Point defects in crystals that contain fluorine: maximum shift of a host atom and outward shift of the neighbours

The table lists the maximum shift of a host atom and outward shift of the neighbours of 7 point defects in crystals that contain fluorine, calculated with SevenNet-0 in SevenNet 0.13.0.

```
crystal    crystal structure                                                               defect  max. shift of a host atom (Å)  mean outward shift of neighbours (Å)
H4NF                  P6_3mc                            H vacancy (site 1 of 2), cell of 35 atoms                           0.56                                 0.563
Li2MnF4                 Cmmm                            F vacancy (4-fold site), cell of 27 atoms                           0.55                                 0.299
NaAuF4                I4/mcm                                         Au vacancy, cell of 23 atoms                           1.09                                 0.263
Mg3FeF8                 Cmmm                            F vacancy (site 2 of 3), cell of 23 atoms                           0.28                                 0.235
BaCdPF                P4/nmm                                          F vacancy, cell of 31 atoms                           0.17                                 0.164
KBe2BO3F2                R32                                          B vacancy, cell of 35 atoms                           0.09                                 0.023
PbClF                   Pmmn  Cl vacancy, −2% biaxial strain in the (100) plane, cell of 23 atoms                           0.12                                -0.031
```

The outward shift of the neighbours ranges from -0.031 Å for the Cl vacancy in PbClF to 0.563 Å for the H vacancy in H4NF. When we move to crystals whose outward shift of the neighbours is larger, the maximum shift of a host atom mostly becomes larger too. Compare the H vacancy in H4NF with the Au vacancy in NaAuF4: the outward shift of the neighbours is 0.563 Å for the H vacancy in H4NF and 0.263 Å for the Au vacancy in NaAuF4, while the maximum shift of a host atom is 0.56 Å and 1.09 Å. So the crystal with the larger outward shift of the neighbours here has the smaller maximum shift of a host atom.